The table lists the maximum zone-centre phonon frequency without LO shift and band gap of 8 crystals of space group P3m1 that contain tin, as calculated with r2SCAN in VASP 6.6.1.

| crystal | max. phonon at Γ, no LO shift (cm⁻¹) | band gap (eV) |
|---|---|---|
| GaSnPbH | 1354 | 0.000 |
| SrGaSnH | 1252 | 0.751 |
| MgSnN2 | 674 | 0.000 |
| SiSnP2 | 516 | 0.981 |
| Si3Ge2Sn | 471 | 0.446 |
| SiSn2 | 335 | 0.000 |
| Ge3Sn | 272 | 0.000 |
| Cd3SnTeSe3 | 178 | 0.908 |

No clear relation between band gap and maximum zone-centre phonon frequency without LO shift is seen in this table.